**Crystals of space group Cmmm: calculated mean nearest-neighbour distance, density and Fermi velocity**

We compute the mean nearest-neighbour distance, density and Fermi velocity of 13 crystals of space group Cmmm with LDA, using GPAW, and collect the results in the table below.

```
crystal  mean nearest-neighbour distance (Å)  density (g/cm³)  mean Fermi velocity (×10⁵ m/s)
CoRh                                  2.4946            10.99                             2.8
PdPt3                                 2.7352            19.74                             3.4
TiVSi2                                2.4865             4.91                             3.3
CuPt3                                 2.6871            19.40                             5.2
NbMo                                  2.7318             9.88                             8.2
VMo                                   2.5796             8.86                             5.6
CoRu                                  2.4872            11.07                             3.1
NbWMo2                                2.6933            12.52                             7.6
TiNbMo2                               2.6672             8.95                             4.2
FeRh                                  2.5063            10.56                             3.5
Ag3Pd                                 2.7879            11.54                             8.8
TaRu                                  2.6732            15.46                             4.6
HfSi                                  2.7031            10.33                             5.4
```

The highest Fermi velocity belongs to Ag3Pd (8.8 ×10⁵ m/s) and the lowest Fermi velocity to CoRh (2.8 ×10⁵ m/s). The Fermi velocity and the mean nearest-neighbour distance follow a common trend: where the Fermi velocity is higher, the mean nearest-neighbour distance is usually larger too. One exception is VMo: its Fermi velocity is higher than that of PdPt3 (5.6 ×10⁵ m/s against 3.4 ×10⁵ m/s), yet its mean nearest-neighbour distance is smaller (2.5796 Å against 2.7352 Å).